Ionisation energy, minimum direct gap and electron affinity computed for sheets that contain oxygen

The following table gives calculated ionisation energy, minimum direct gap and electron affinity for 6 sheets that contain oxygen. The calculations used PBE+D3 and were carried out with CP2K. Prior to these calculations, all structures had been relaxed using PBE+D3(BJ).

```
crystal           form  ionisation energy (eV)  minimum direct gap (eV)  electron affinity (eV)
InClO     single layer                     7.7                     2.87                    5.09
CdBiClO2      2 layers                     7.0                     3.03                    4.02
Hg2GeO4   single layer                     6.8                     2.67                    4.38
BiIO      single layer                     6.3                     2.08                    4.61
ZnSn2O3       2 layers                     4.8                     1.56                    3.24
SnO           3 layers                     4.3                     1.94                    3.81
```

In general, a larger minimum direct gap is accompanied by a higher ionisation energy, with some exceptions. CdBiClO2 and InClO run against the tendency: with a minimum direct gap of 3.03 eV against 2.87 eV, CdBiClO2 has the larger minimum direct gap, whereas its ionisation energy, 7.0 eV against 7.7 eV, is lower. Values of the minimum direct gap lie between 1.56 eV, for ZnSn2O3, and 3.03 eV, for CdBiClO2.